**Crystals that contain oxygen: c-axis lattice thermal conductivity at 300 K and volume per atom**

The table lists c-axis lattice thermal conductivity at 300 K and volume per atom for 12 crystals that contain oxygen. All values were calculated with PET-MAD-S 1.6+D3(BJ) in UPET.

```
crystal    structure  c-axis lattice thermal conductivity at 300 K (W/(m K))  volume per atom (Å³)
GaInO3           R32                                                     9.9                  11.1
SiO2          rutile                                                   107.5                   7.7
NaCoO2          R-3m                                                    15.9                   9.2
MgO         P4_2/mnm                                                    93.6                  12.2
LiO         P6_3/mmc                                                     6.9                   7.7
HfO2          rutile                                                    31.3                  12.5
KNbO3            R3m                                                     8.9                  12.9
LiAlO2          R-3m                                                    12.5                   7.8
HfSiO4      I4_1/amd                                                    26.0                  10.7
Al2O3           R-3c                                                    37.5                   8.4
NiO2       CdI2 type                                                     7.2                   9.9
ZrHfSi2O8      I-4m2                                                    22.9                  10.8
```

The volume per atom does not follow the c-axis lattice thermal conductivity at 300 K in any clear way.